## Calculated values of minimum direct gap, energy above the bulk and mean nearest-neighbour distance across sheets that contain sulfur

The table below lists the minimum direct gap, energy above the bulk and mean nearest-neighbour distance of 14 sheets that contain sulfur, calculated with LDA in SIESTA.

| crystal | form | minimum direct gap (eV) | energy above the bulk (J/m²) | mean nearest-neighbour distance (Å) |
|---|---|---|---|---|
| Sn2SeS | 4 layers | 0.397 | 0.566 | 2.6685 |
| Pt3Se5S | 2 layers | 0.309 | 0.485 | 2.4684 |
| Sb2TeSeS | 2 layers | 0.412 | 0.465 | 2.8560 |
| BiSbS3 | 3 layers | 0.318 | 0.318 | 2.7429 |
| HfS3 | 2 layers | 0.850 | 0.296 | 2.3333 |
| W2Se3S | 2 layers | 1.455 | 0.289 | 2.4607 |
| ZrSn3S8 | 2 layers | 0.955 | 0.287 | 2.5597 |
| SnSeS | 4 layers | 0.994 | 0.281 | 2.6367 |
| Mo2SeS3 | single layer | 1.750 | 0.272 | 2.4082 |
| InS | 4 layers | 1.033 | 0.260 | 2.5169 |
| GaInS2 | 2 layers | 1.596 | 0.243 | 2.4260 |
| GaIn3S4 | single layer | 2.191 | 0.242 | 2.4391 |
| ZrSn2S6 | 2 layers | 1.076 | 0.226 | 2.5575 |
| ZrSeS2 | single layer | 0.649 | 0.222 | 2.4119 |

The largest minimum direct gap in the table belongs to GaIn3S4, at 2.191 eV, and the smallest to Pt3Se5S, at 0.309 eV. As a rule, though not in every case, the minimum direct gap is smaller where the energy above the bulk is higher. Compare W2Se3S with ZrSeS2: the former has the higher energy above the bulk, at 0.289 J/m² against 0.222 J/m², but its minimum direct gap of 1.455 eV is larger than the 0.649 eV of ZrSeS2. The 3 crystals that contain indium have a mean minimum direct gap of 1.607 eV, compared with 0.833 eV for the rest.